Single layers and their calculated electron affinity, band gap and ionisation energy

Calculations with HSE06@PBE in GPAW have given us the electron affinity, band gap and ionisation energy of 9 single layers, which are set out in the table below. The structures used here were relaxed beforehand with PBE.

| crystal | electron affinity (eV) | band gap (eV) | ionisation energy (eV) |
|---|---|---|---|
| Hg2MoO4 | 4.14 | 3.533 | 7.7 |
| HfS2 | 4.73 | 2.247 | 7.0 |
| BN | 0.99 | 5.650 | 6.6 |
| Ga3SeS2 | 3.41 | 2.976 | 6.4 |
| GaN | 2.80 | 3.407 | 6.2 |
| SnO | 2.11 | 3.921 | 6.0 |
| GeBiSbTe2Se2 | 4.49 | 1.246 | 5.7 |
| ZnH2O2 | 1.39 | 4.255 | 5.6 |
| InI | 2.56 | 2.723 | 5.3 |

Of all the entries, BN shows the largest band gap, namely 5.650 eV, and GeBiSbTe2Se2 the smallest, namely 1.246 eV. There is a general tendency for the electron affinity to be smaller where the band gap is larger, even if not every crystal follows it. The comparison between Hg2MoO4 and InI runs the other way. Although the band gap of Hg2MoO4 is larger, at 3.533 eV against 2.723 eV, its electron affinity is larger, at 4.14 eV against 2.56 eV.